### Numerical experiment: mean nearest-neighbour distance, density and band gap of crystals that contain chlorine

The following table gives the mean nearest-neighbour distance, density and band gap of 8 crystals that contain chlorine. The values are results of PW91 calculations carried out in Quantum ESPRESSO. The mean atomic mass is fixed by the composition and is not an outcome of the calculations.

```
crystal        structure  mean atomic mass (u)  mean nearest-neighbour distance (Å)  density (g/cm³)  band gap (eV)
K2WCl6             Fm-3m                    53                                 2.64              3.2          0.000
Rb2WCl6            Fm-3m                    63                                 2.66              3.5          0.000
Cs2WCl6            Fm-3m                    74                                 2.69              3.8          0.000
AgCl           rock salt                    72                                 2.80              5.4          0.903
CaCl2           fluorite                    37                                 2.92              2.4          4.871
CaBrCl      half-Heusler                    52                                 3.01              3.1          4.365
KCl            rock salt                    37                                 3.18              1.9          5.118
CsSr2AsCl2         P-6m2                    76                                 3.23              3.6          0.552
```

The largest mean nearest-neighbour distance belongs to CsSr2AsCl2 (3.23 Å) and the smallest to K2WCl6 (2.64 Å). The band gap and the mean nearest-neighbour distance broadly go together: crystals whose band gap is larger mostly have a larger mean nearest-neighbour distance. An exception is CaCl2: its band gap is larger than that of CsSr2AsCl2 (4.871 eV against 0.552 eV), yet its mean nearest-neighbour distance is smaller (2.92 Å against 3.23 Å). Down the group the mean nearest-neighbour distance rises at each step: K2WCl6 2.64 Å, Rb2WCl6 2.66 Å, Cs2WCl6 2.69 Å.